For 8 films with (10-10) faces, the table gives work function and density of states near the Fermi level as calculated with PBEsol in CP2K. Relaxation of the structures was done separately, with r2SCAN.

```json
[
  {"crystal": "WB3(10-10)", "crystal structure": "R-3m", "film": "6.0 Å", "work function (eV)": 5.4, "DOS within 0.2 eV of the Fermi level (states/eV per atom)": 0.372},
  {"crystal": "BaMo3Se3(10-10)", "crystal structure": "P6_3/m", "film": "7.7 Å", "work function (eV)": 2.6, "DOS within 0.2 eV of the Fermi level (states/eV per atom)": 0.389},
  {"crystal": "PdTe(10-10)", "crystal structure": "NiAs type", "film": "7.2 Å", "work function (eV)": 4.7, "DOS within 0.2 eV of the Fermi level (states/eV per atom)": 0.559},
  {"crystal": "RhPb(10-10)", "crystal structure": "P6/mmm", "film": "18.0 Å", "work function (eV)": 4.1, "DOS within 0.2 eV of the Fermi level (states/eV per atom)": 0.577},
  {"crystal": "Ta2C(10-10)", "crystal structure": "CdI2 type", "film": "13.4 Å", "work function (eV)": 3.7, "DOS within 0.2 eV of the Fermi level (states/eV per atom)": 0.636},
  {"crystal": "InAuO2(10-10)", "crystal structure": "R-3m", "film": "5.7 Å", "work function (eV)": 5.8, "DOS within 0.2 eV of the Fermi level (states/eV per atom)": 0.667},
  {"crystal": "NiAs(10-10)", "crystal structure": "NiAs type", "film": "6.2 Å", "work function (eV)": 4.9, "DOS within 0.2 eV of the Fermi level (states/eV per atom)": 0.844},
  {"crystal": "ScOs2(10-10)", "crystal structure": "P6_3/mmc", "film": "4.5 Å", "work function (eV)": 3.7, "DOS within 0.2 eV of the Fermi level (states/eV per atom)": 1.444}
]
```

At 1.444 states/eV per atom, the density of states near the Fermi level of ScOs2(10-10) is the highest in the table. At 0.372 states/eV per atom, that of WB3(10-10) is the lowest. Here the work function says little about the density of states near the Fermi level.